# Calculated band gap, mean nearest-neighbour distance and formation energy of crystals of space group R3

Below are 12 crystals of space group R3 with their band gap, mean nearest-neighbour distance and formation energy, as calculated using VASP with r2SCAN. Not all of these crystals are known to be makeable. Calculations of this kind do not settle the question, and some exist only on paper.

```
crystal      band gap (eV)  mean nearest-neighbour distance (Å)  formation energy (eV/atom)
AlIn3O6               2.41                                1.994                     -2.1901
Co4Si3Ge              0.00                                2.311                     -0.3740
Si7C                  0.00                                2.091                      0.3089
LuScAlInO6            4.23                                1.997                     -3.1637
BaSrScSbO6            4.32                                2.151                     -3.0021
InCuGeSnO6            0.00                                1.968                     -1.5485
Na2BiSbO6             2.15                                2.078                     -1.5806
Al9Co4Ni2             0.00                                2.407                     -0.4753
Cu3Au2PdSn6           0.00                                2.638                     -0.1328
CoNi3Si4              0.00                                2.324                     -0.4243
Si5Sn3                0.00                                2.477                      0.3351
TiNi8Si6Ge            0.00                                2.341                     -0.3865
```

Band gap and formation energy tend to move in opposite directions here, with some exceptions. One exception: BaSrScSbO6 has the larger band gap (4.32 eV against 4.23 eV for LuScAlInO6), yet its formation energy (-3.0021 eV/atom) is higher than that of LuScAlInO6 (-3.1637 eV/atom).